# Table of effective electron mass, effective hole mass and band gap for crystals that contain yttrium

For 7 crystals that contain yttrium, the table gives the effective electron mass, effective hole mass and band gap as calculated with PBEsol in VASP. Some of these crystals exist only on paper, and calculations like these cannot tell whether all of them can be made.

| crystal | structure | electron mass (mₑ) | hole mass (mₑ) | band gap (eV) |
|---|---|---|---|---|
| Y2Mn2O7 | Fd-3m | 0.84 | 1.954 | 1.148 |
| La2YAlO6 | Amm2 | 0.69 | 1.125 | 2.742 |
| YAl4N5 | R-3m | 0.46 | 0.454 | 0.311 |
| Cs2Y2Hg2SeS5 | Amm2 | 0.28 | 0.558 | 1.786 |
| Y6Sc4GaInN12 | C2/m | 0.22 | 0.402 | 0.368 |
| YAl2In2N5 | I-4m2 | 0.16 | 0.749 | 0.903 |
| YGaIn2N4 | P3m1 | 0.11 | 0.337 | 0.430 |

Where the band gap is larger, the effective hole mass is usually larger too. YGaIn2N4 and YAl4N5 are an exception. With 0.430 eV against 0.311 eV, YGaIn2N4 has the larger band gap, yet its effective hole mass of 0.337 mₑ is smaller than the 0.454 mₑ of YAl4N5. Of the crystals, 4 contain nitrogen. Their mean band gap is 0.503 eV, against 1.892 eV for the others.